## Table of ionisation energy, band gap and electron affinity for films with (010) faces that contain phosphorus

Below are 18 films with (010) faces that contain phosphorus with their ionisation energy, band gap and electron affinity. All values are calculated, with HSE06@PBE in GPAW. The structures used here were relaxed beforehand with PBEsol.

```
crystal	crystal structure	film	ionisation energy (eV)	band gap (eV)	electron affinity (eV)
Ga3InAs2P2(010)	Cm	10.0 Å	5.5	1.49	3.98
GaIn2P3(010)	Imm2	12.1 Å	5.5	1.87	3.61
Ga3AsP2(010)	Imm2	11.7 Å	5.5	1.53	3.99
Ga3As2P(010)	Imm2	5.9 Å	5.5	0.90	4.64
AlGa3As2P2(010)	Cm	9.8 Å	5.6	1.48	4.14
GaIn3As2P2(010)	Cm	4.2 Å	5.6	2.28	3.36
GaInAsP(010)	Cm	4.1 Å	5.7	2.29	3.39
Ga2InP3(010)	Imm2	11.8 Å	5.7	1.52	4.18
Al2GaAsP2(010)	Imm2	17.6 Å	5.7	1.61	4.12
Ga5As3P2(010)	Cm	3.9 Å	5.7	2.32	3.42
Al2AsP(010)	Pmc2_1	6.8 Å	5.8	2.13	3.63
Al3As2P(010)	Cc	6.0 Å	5.8	0.85	4.91
AlGa4As4P(010)	Cm	4.0 Å	5.8	2.38	3.40
AlB3PN3(010)	Cm	4.2 Å	5.9	1.54	4.34
Al2GaIn2P5(010)	Cm	7.9 Å	5.9	2.11	3.84
Al2GaInP4(010)	Cm	5.9 Å	6.0	1.19	4.76
Al3Ga2AsP4(010)	Cm	3.9 Å	6.2	2.76	3.47
Ge2PNO(010)	Cc	6.2 Å	6.3	2.24	4.02
```

The band gap of Al3Ga2AsP4(010), 2.76 eV, is the largest in the table, and that of Al3As2P(010), 0.85 eV, is the smallest. As a rule, the electron affinity falls as the band gap rises in this table, though not in every case. One deviation concerns Al3Ga2AsP4(010) and GaIn3As2P2(010): with 2.76 eV against 2.28 eV, Al3Ga2AsP4(010) has the larger band gap, yet its electron affinity, 3.47 eV, is larger than the 3.36 eV of GaIn3As2P2(010).